# Calculated maximum gap near the Fermi level and maximum shift of a host atom of point defects in crystals that contain magnesium

Set: 15 point defects in crystals that contain magnesium. Quantities: maximum gap near the Fermi level and maximum shift of a host atom. Source: PBEsol calculations in the unnamed plane-wave code.

\begin{tabular}{lrrrr}
\hline
crystal & crystal structure & defect & max. gap near the Fermi level (eV) & max. shift of a host atom (Å) \\
\hline
MgPb5Se4S2 & P-1 & Se vacancy (next to 6 Pb), cell of 35 atoms & 0.2 & 0.245 \\
MgO & wurtzite & Mg interstitial, cell of 37 atoms & 3.0 & 0.788 \\
MgZn5Te3Se3 & P3m1 & H interstitial, cell of 37 atoms & 0.5 & 0.533 \\
Mg2SnPbSe4 & Pmm2 & Se vacancy (site 2 of 4), cell of 31 atoms & 0.3 & 0.354 \\
Mg3Zn2S5 & I4/mmm & Mg vacancy (site 2 of 2), cell of 49 atoms & 1.1 & 0.278 \\
NaMgF3 & Pnma & O interstitial, cell of 41 atoms & 3.5 & 1.088 \\
MgAg2GeTe4 & I-42m & Mg-on-Ag antisite, cell of 32 atoms & 0.4 & 0.085 \\
MgMn4O6 & P-1 & F interstitial, cell of 34 atoms & 0.4 & 1.054 \\
MgZn6Te7 & R3m & Te interstitial, cell of 43 atoms & 1.2 & 1.160 \\
MgAlGaSe4 & I-4 & Ga-on-Al antisite, cell of 35 atoms & 2.1 & 0.029 \\
Mg2ZnO3 & P-3m1 & O vacancy (next to 6 Mg), cell of 23 atoms & 1.1 & 0.014 \\
MgZr2PbS6 & Pmm2 & Pb interstitial, cell of 31 atoms & 0.8 & 0.483 \\
MgPbTeSe & R3m & Mg interstitial, cell of 29 atoms & 0.4 & 0.467 \\
MgCdI4 & – & I vacancy (next to 2 Cd and 1 Mg), sheet, cell of 35 atoms & 2.3 & 0.365 \\
MgZnO2 & R-3m & O vacancy, cell of 51 atoms & 1.8 & 0.200 \\
\hline
\end{tabular}

Of all entries, the O interstitial in NaMgF3 shows the largest maximum gap near the Fermi level, 3.5 eV. At the other end is the Se vacancy in MgPb5Se4S2, with 0.2 eV. Sorting by maximum gap near the Fermi level does not sort the maximum shift of a host atom in any clear way. The 4 crystals that contain lead have a mean maximum gap near the Fermi level of 0.4 eV. The rest average 1.6 eV.